We calculated the elastic constant C12, density, lattice parameter c and band gap of 8 crystals with the wurtzite structure. The method was r2SCAN, and the program was the unnamed code. The results are in the table.

| crystal | C12 (GPa) | density (g/cm³) | c (Å) | band gap (eV) |
|---|---|---|---|---|
| AlP | 61.52 | 2.3 | 6.35 | 2.30 |
| CdTe | 33.14 | 5.6 | 7.60 | 1.21 |
| LaN | 101.54 | 5.8 | 5.86 | 1.44 |
| SiGe | 44.39 | 3.9 | 6.45 | 0.66 |
| CdO | 111.14 | 6.6 | 5.62 | 0.18 |
| CdSe | 44.04 | 5.5 | 7.08 | 1.11 |
| AlN | 138.26 | 3.3 | 4.98 | 4.88 |
| CdS | 51.90 | 4.7 | 6.77 | 1.63 |

A higher elastic constant C12 generally went with a smaller lattice parameter c. This was a tendency, not a strict rule. CdS went against this. Its elastic constant C12 was higher than that of SiGe (51.90 GPa against 44.39 GPa). Yet its lattice parameter c was larger: 6.77 Å against 6.45 Å. In CdO 111.14 GPa, CdS 51.90 GPa, CdSe 44.04 GPa, CdTe 33.14 GPa, one element moved down its group. The elastic constant C12 fell without a break. The highest elastic constant C12 belonged to AlN. It came to 138.26 GPa. The lowest belonged to CdTe, at 33.14 GPa.